Films with (110) faces: band gap, electron affinity and ionisation energy

For 11 films with (110) faces, band gap, electron affinity and ionisation energy were computed with PBEsol, using Quantum ESPRESSO 7.5, and are collected below.

\begin{tabular}{lrrrrr}
\hline
crystal & crystal structure & film & band gap (eV) & electron affinity (eV) & ionisation energy (eV) \\
\hline
NbBO4(110) & I4\_1/amd & 4.4 Å & 2.51 & 5.33 & 7.8 \\
LiCl(110) & – & 7 Å, Li at the surface & 5.17 & 1.61 & 6.8 \\
LaTaO4(110) & C2/m & 7.7 Å & 4.26 & 1.94 & 6.2 \\
CdZnS2(110) & I-42d & 6.0 Å & 2.03 & 3.92 & 6.0 \\
CdS(110) & zinc blende & 10.4 Å & 1.51 & 4.43 & 5.9 \\
CsI(110) & CsCl type & 12.7 Å & 3.48 & 1.50 & 5.0 \\
Al2SbAs(110) & – & 8 Å, Sb at the surface & 0.43 & 4.31 & 4.7 \\
Pb3TeSe2(110) & I4/mmm & 9.3 Å & 0.54 & 3.88 & 4.4 \\
SiGe7(110) & C2/m & 13.0 Å, H-capped & 0.49 & 3.92 & 4.4 \\
GaAlN2(110) & – & 10 Å, Al at the surface & 0.67 & 3.73 & 4.4 \\
Mg3Te2S(110) & – & 12 Å, S at the surface & 0.59 & 3.77 & 4.4 \\
\hline
\end{tabular}

The largest band gap in the table belongs to LiCl(110) (5.17 eV), the smallest band gap to Al2SbAs(110) (0.43 eV). On the whole, band gap and ionisation energy rise together. Where the band gap is larger, the ionisation energy is mostly higher too. An exception is GaAlN2(110) against Al2SbAs(110). Its band gap is larger (0.67 eV against 0.43 eV), yet its ionisation energy is lower (4.4 eV against 4.7 eV). Also off the trend are LaTaO4(110) and NbBO4(110). The band gap of LaTaO4(110) is larger (4.26 eV against 2.51 eV), while its ionisation energy is lower than that of NbBO4(110) (6.2 eV against 7.8 eV).